Calculated with PBE in CP2K, the band gap, ionisation energy and electron affinity of 9 films with (100) faces that contain arsenic are collected in the table below. Before these calculations, all structures were relaxed with PBEsol.

```
crystal           crystal structure   film  band gap (eV)  ionisation energy (eV)  electron affinity (eV)
Ga3In2As5(100)                   C2  9.2 Å          0.702                   4.622                     3.9
Ga5SbAs2P2(100)               I-4m2  4.0 Å          0.784                   4.613                     3.8
Al4GaAs5(100)                  Imm2  6.0 Å          0.256                   5.319                     5.1
BaZnAsF(100)                 P4/nmm  8.4 Å          1.058                   3.622                     2.6
In5SbAs2P2(100)               I-4m2  8.6 Å          0.724                   4.669                     3.9
Al2Ga3Sb4As(100)               Imm2  4.3 Å          0.827                   4.947                     4.1
AlIn2Sb2As(100)                Imm2  4.4 Å          1.284                   4.920                     3.6
Zr4As4C(100)                 I4/mmm  9.3 Å          0.256                   4.474                     4.2
Ga3Sb2As(100)                 I-4m2  4.2 Å          0.775                   4.798                     4.0
```

The band gap and the electron affinity tend to move in opposite directions: crystals with a larger band gap mostly show a smaller electron affinity. The tendency does not hold for Al2Ga3Sb4As(100) and Ga3In2As5(100). Of the two, Al2Ga3Sb4As(100) has the larger band gap (0.827 eV against 0.702 eV), while its electron affinity is larger: 4.1 eV against 3.9 eV. At 5.1 eV, the electron affinity of Al4GaAs5(100) is the largest in the set. That of BaZnAsF(100), 2.6 eV, is the smallest.